## The band gap, effective hole mass and formation energy of crystals that contain silicon

I ran PBE calculations in Quantum ESPRESSO for 6 crystals that contain silicon, and the table collects the resulting band gap, effective hole mass and formation energy. The mean atomic mass is not a result of the calculations. I read it off the formula.

```
crystal,band gap (eV),hole mass (mₑ),formation energy (eV/atom),mean atomic mass (u)
Zr2SiGeO8 (I-4m2),4.6,2.816,-2.82,34.3
ZrSi3O8 (P2/m),1.3,1.815,-2.64,25.3
LiSiBO4 (I-4),6.5,2.329,-2.58,15.7
SiGe2SnO8 (P3),3.0,2.831,-1.75,35.0
SiGe2PbS5 (Cm),0.6,0.535,-0.28,60.1
Si5Ge3 (P-43m),0.5,0.163,0.02,44.8
```

As a rule of thumb, the mean atomic mass and the band gap pull in opposite directions here: where the mean atomic mass is higher, the band gap tends to be smaller. Zr2SiGeO8 and ZrSi3O8 break the pattern. With 34.3 u, Zr2SiGeO8 has the higher mean atomic mass (against 25.3 u for ZrSi3O8), while its band gap of 4.6 eV is larger than the 1.3 eV of ZrSi3O8. The band gaps range from 0.5 eV for Si5Ge3 up to 6.5 eV for LiSiBO4. With PBE, calculated band gaps usually come out smaller than the measured values. These calculations do not show which of the crystals can be made in practice. Some of them exist only on paper.